## Defect formation energy and maximum shift of a host atom of nitrogen interstitials

Here the defect formation energy and maximum shift of a host atom of 12 nitrogen interstitials are shown. Each value was calculated in UPET, with PET-MAD-S 1.6 as the method.

```
crystal     crystal structure                                                                    defect  defect formation energy (eV)  max. shift of a host atom (Å)
Rh3W                 P6_3/mmc  N interstitial, +1% biaxial strain in the (0001) plane, cell of 25 atoms                         1.463                          0.147
Be                        hcp                                          N interstitial, cell of 37 atoms                         1.268                          0.268
YIr2Si2                I4/mmm                                          N interstitial, cell of 26 atoms                        −0.236                          0.438
TiIrO4                   Cmmm                                          N interstitial, cell of 25 atoms                         3.580                          0.925
TiRu                CsCl type                                          N interstitial, cell of 33 atoms                        −0.589                          0.387
LiMg2Ga               Heusler                                          N interstitial, cell of 33 atoms                        −0.984                          0.303
TiN                 rock salt                                          N interstitial, cell of 33 atoms                         4.545                          0.648
Ti3TaSi4                 Pmmm                                          N interstitial, cell of 33 atoms                         0.341                          0.363
Ti2Ag                  I4/mmm   N interstitial, +2% biaxial strain in the (001) plane, cell of 28 atoms                        −2.715                          0.280
W2MoN3                  P-6m2                                          N interstitial, cell of 25 atoms                         2.403                          0.507
Al2Ga2AsN3                 Cm                                          N interstitial, cell of 33 atoms                         2.103                          0.719
TaN                   WC type                                          N interstitial, cell of 37 atoms                         4.073                          0.623
```

It can be seen that defect formation energy and maximum shift of a host atom mostly rise together: the crystals with a higher defect formation energy usually have a larger maximum shift of a host atom. Not all crystals follow the trend, as the N interstitial in Rh3W and the N interstitial in TiRu show. The defect formation energy is higher for the N interstitial in Rh3W (1.463 eV versus −0.589 eV), but the maximum shift of a host atom of the N interstitial in Rh3W, 0.147 Å, is smaller than that of the N interstitial in TiRu, 0.387 Å. Only neutral defects are treated, and each energy is given relative to the pure elements with which atoms are exchanged.